**Exercise: distance to the site's neighbours and change in volume per atom for a set of point defects in crystals that contain nitrogen**

For this exercise we take 10 point defects in crystals that contain nitrogen and tabulate their distance to the site's neighbours and change in volume per atom. Every value was calculated with LDA, using the unnamed code.

| crystal | crystal structure | defect | mean distance to neighbours (Å) | change in volume (%) |
|---|---|---|---|---|
| H4NF | P6_3mc | 25% O | 1.51 | -2.16 |
| MoN | P6_3mc | O-doped, cell of 32 atoms | 2.20 | 0.14 |
| WMoN2 | P3m1 | O-doped, cell of 32 atoms | 2.19 | 0.26 |
| Ta2W2CN3 | Cmm2 | Hf-doped, cell of 32 atoms | 2.23 | 0.83 |
| WMo3N4 | P3m1 | 12.5% O | 2.33 | 1.29 |
| Al2Ga2PN3 | Pm | O-doped, cell of 32 atoms | 2.14 | 1.34 |
| Zr2SN2 | P6_3/mmc | Sb-doped, cell of 40 atoms | 3.03 | 2.11 |
| Al2Ga4PN5 | P3m1 | Sn-doped, cell of 48 atoms | 2.10 | 2.20 |
| B7P2N5 | R3m | 14.3% Si | 2.06 | 7.07 |
| InN | wurtzite | 25% Si | 2.56 | 13.84 |

Knowing the distance to the site's neighbours of a crystal in this table tells us little about its change in volume per atom.